**The electron affinity and minimum direct gap of films that contain oxygen**

The table below lists the electron affinity and minimum direct gap of 15 films that contain oxygen, all calculated with WC in Quantum ESPRESSO. All structures had first been relaxed with PBE, and these relaxed structures were then used for the calculations.

| crystal | crystal structure | film | electron affinity (eV) | minimum direct gap (eV) |
|---|---|---|---|---|
| NaLuO2(001) | I4_1/amd | 10.1 Å | 1.38 | 3.0 |
| MgO(001) | rock salt | 17.0 Å | 1.60 | 3.7 |
| Y2Si2O7(110) | – | 11 Å, O at the surface | 2.10 | 4.2 |
| ZrO2(100) | – | 9 Å, Zr at the surface | 2.19 | 3.1 |
| AlPO4(001) | P2_1 | 4.5 Å | 2.74 | 5.5 |
| Lu2O3(0001) | – | 12 Å, O at the surface | 2.83 | 3.9 |
| ZrTiO4(010) | P2_12_12 | 10.3 Å | 3.80 | 2.9 |
| TiO2(110) | I4_1/amd | 5.4 Å | 4.44 | 2.8 |
| Lu2SO2(0001) | – | 12 Å, S at the surface | 4.98 | 2.4 |
| Lu2SeO2(0001) | – | 12 Å, Se at the surface | 4.99 | 1.3 |
| ZnCdO2(11-20) | P3m1 | 6.9 Å | 4.99 | 0.9 |
| NaInO2(10-10) | R-3m | 5.7 Å | 5.06 | 0.7 |
| Zr3Sn2O10(100) | – | 9 Å, Sn at the surface | 5.23 | 0.8 |
| GeO2(100) | rutile | 4.5 Å | 6.16 | 2.6 |
| TiSiO4(100) | Cmmm | 12.6 Å | 6.27 | 1.3 |

The minimum direct gap is largest for AlPO4(001), at 5.5 eV, and smallest for NaInO2(10-10), at 0.7 eV. In most cases a larger minimum direct gap goes with a smaller electron affinity. AlPO4(001) and NaLuO2(001) are a case where the tendency fails, since AlPO4(001) has the larger minimum direct gap (5.5 eV compared with 3.0 eV) but an electron affinity that is larger (2.74 eV compared with 1.38 eV). Another case that does not fit is GeO2(100) against ZnCdO2(11-20). Although GeO2(100) has the larger minimum direct gap, at 2.6 eV rather than 0.9 eV, its electron affinity of 6.16 eV is larger than the 4.99 eV calculated for ZnCdO2(11-20).